I ran HSE06@PBE calculations in GPAW for 10 crystals that contain chlorine and collected their band gaps in the table below. Structure relaxation was done earlier, with r2SCAN+rVV10. The mean atomic mass needs no calculation beyond the formula itself.

| crystal | structure | mean atomic mass (u) | band gap (eV) |
|---|---|---|---|
| PbICl | Pnma | 123 | 3.54 |
| NbTl3P2Cl2 | Fmm2 | 105 | 1.43 |
| SnICl | Pnma | 94 | 3.12 |
| Re2Se4Cl5 | P1 | 79 | 1.50 |
| GeICl | Pnma | 78 | 3.21 |
| InCl | Cmcm | 75 | 1.43 |
| SnCl2 | CdI2 type | 63 | 2.82 |
| SnCl2 | Pnma | 63 | 3.87 |
| WCl6 | Im-3m | 57 | 3.21 |
| MoCl6 | Im-3m | 44 | 2.67 |

There is no clear tendency linking mean atomic mass and band gap among these entries. Mean band gap: 3.29 eV for the 3 crystals that contain iodine, 2.42 eV for the others.